Table of volume per atom and density for crystals of two elements

The following table gives the volume per atom and density for 10 crystals of two elements. The values are results of PBE calculations run in the unnamed code. No calculation is involved in the mean atomic mass, which is fixed by the chemical formula.

```
crystal    structure  mean atomic mass (u)  volume per atom (Å³)  density (g/cm³)
Ta3Mo          P-4m2                 159.7                  17.6            15.09
Ta3Si            R-3                 142.7                  18.6            12.71
AgSb     zinc blende                 114.8                  30.8             6.19
LaSe       CsCl type                 108.9                  25.6             7.07
Zn3S      Cu3Au type                  57.0                  16.6             5.72
AsP        rock salt                  52.9                  17.7             4.98
Al6W            Cmcm                  49.4                  17.1             4.81
MoSi5         P6/mmm                  39.4                  23.3             2.81
Be4Se3        P6/mmm                  39.0                  16.5             3.92
TiSi2           P4mm                  34.7                  17.8             3.23
```

- Crystals with a higher density tend to have a higher mean atomic mass as well, although the relation is not strict.
- A counterexample is provided by LaSe and AgSb. The former has the higher density, 7.07 g/cm³ as opposed to 6.19 g/cm³, but the lower mean atomic mass, 108.9 u as opposed to 114.8 u.
- Since density is mean atomic mass over volume per atom, heavier atoms can be outweighed by a larger volume per atom. This is the case for AgSb, whose volume per atom of 30.8 Å³ exceeds the 25.6 Å³ of LaSe, making AgSb the less dense of the two.
- Among the entries, Ta3Mo has the highest density, at 15.09 g/cm³, and MoSi5 has the lowest density, at 2.81 g/cm³.

PBE usually gives volumes slightly larger than measured, and so densities slightly too low.